For 10 elemental crystals I have put together the product of resistivity and mean free path and Drude plasma energy below. None of these numbers are measured. They come from WC calculations run in Elk 10.4.9. Before these calculations, the structures were relaxed with PBEsol, which is a different method from the one used for the values here.

| crystal | structure | resistivity × mean free path (×10⁻¹⁶ Ω m²) | Drude plasma energy (eV) |
|---|---|---|---|
| W | bcc | 7.8 | 7.8 |
| Li | R-3m | 9.6 | 6.5 |
| K | bcc | 21.8 | 4.2 |
| Li | fcc | 9.4 | 6.7 |
| Ca | fcc | 11.7 | 4.1 |
| Rh | fcc | 3.2 | 10.3 |
| Nb | bcc | 3.8 | 9.4 |
| Ba | fcc | 19.9 | 2.9 |
| Pd | fcc | 4.1 | 7.5 |
| Mo | bcc | 5.9 | 8.8 |

On the whole, the Drude plasma energy goes down as the product of resistivity and mean free path goes up: where the product of resistivity and mean free path is larger, the Drude plasma energy is mostly lower. Compare W with Pd: the product of resistivity and mean free path is 7.8 ×10⁻¹⁶ Ω m² for W and 4.1 ×10⁻¹⁶ Ω m² for Pd, so W has the larger product of resistivity and mean free path. Even so, its Drude plasma energy of 7.8 eV is higher than the 7.5 eV of Pd. Rh has the highest Drude plasma energy in the table, at 10.3 eV. The lowest Drude plasma energy belongs to Ba, at 2.9 eV.